## Calculated Poisson's ratio, volume per atom, elastic constant C33 and bulk modulus of crystals of space group P4/mmm that contain arsenic

Calculations with PET-OMAD-S in UPET give the Poisson's ratio, volume per atom, elastic constant C33 and bulk modulus for the 10 crystals of space group P4/mmm that contain arsenic in the table below.

```
crystal     Poisson's ratio  volume per atom (Å³)  C33 (GPa)  bulk modulus (GPa)
LiAs                 0.3410                15.684       87.0               59.14
CaMg2AsN             0.1948                16.897      167.7               81.94
Zn4InAs3             0.3640                19.890       73.0               47.78
Sc5GaAs6             0.2833                19.855      170.5               83.71
GaPt6As              0.3913                15.028      276.8              217.83
LuAl2InAs4           0.3406                20.603      153.4               75.88
KZn4As3              0.2988                21.107       49.7               35.97
Ca6AsPCl6            0.2301                25.811      102.1               43.37
YAl2InAs4            0.3117                21.133      151.8               77.56
Mg2AsH               0.2467                16.028      146.9               57.20
```

Of all the crystals in the table, GaPt6As has the highest elastic constant C33, 276.8 GPa, and KZn4As3 the lowest, 49.7 GPa. On the whole, the elastic constant C33 is higher where the bulk modulus is higher, although this is a tendency and not a strict rule. One exception: LiAs has a higher bulk modulus than Ca6AsPCl6 (59.14 GPa against 43.37 GPa), while its elastic constant C33 is lower (87.0 GPa against 102.1 GPa).